For 8 point defects in crystals that contain germanium, the table gives the change in volume per atom, distance to the site's neighbours, density of states near the Fermi level and substitution energy as calculated with r2SCAN in the unnamed plane-wave code.

| crystal | crystal structure | defect | change in volume (%) | mean distance to neighbours (Å) | DOS within 0.4 eV of the Fermi level (states/eV per atom) | substitution energy (eV) |
|---|---|---|---|---|---|---|
| MnGaGe | P4/nmm | Pb-doped, cell of 24 atoms | 4.1 | 2.8930 | 0.4 | 1.263 |
| CaAu2Ge2 | I4/mmm | Sb-doped, cell of 25 atoms | 2.4 | 2.8327 | 0.3 | 0.018 |
| WSiGe | I4mm | Sb-doped, cell of 27 atoms | 2.0 | 2.7373 | 0.2 | 1.652 |
| Si4GeC2 | R3m | Sn-doped, cell of 42 atoms | 1.3 | 2.4519 | 0.2 | 1.874 |
| NiPdSiGe | Pmn2_1 | As-doped, cell of 32 atoms | 1.0 | 2.5899 | 0.3 | 0.612 |
| LaIrGe3 | I4mm | As-doped, cell of 25 atoms | 0.3 | 2.4070 | 0.3 | -0.259 |
| PdPt3Si2Ge2 | Pm | Al-doped, cell of 32 atoms | 0.1 | 2.6562 | 0.2 | -0.899 |
| W2Si3Ge | Cmmm | V-doped, cell of 24 atoms | -0.8 | 2.5749 | 0.2 | -0.418 |

Crystals with a larger change in volume per atom tend to have a higher substitution energy as well, though not without exception. Pb-doped MnGaGe and Sn-doped Si4GeC2 depart from this pattern. The change in volume per atom is larger for Pb-doped MnGaGe (4.1 %) than for Sn-doped Si4GeC2 (1.3 %), yet the substitution energy of Pb-doped MnGaGe, at 1.263 eV, is lower than the 1.874 eV found for Sn-doped Si4GeC2.

All defects are taken as neutral. Their energies are given for atoms exchanged with the pure elements.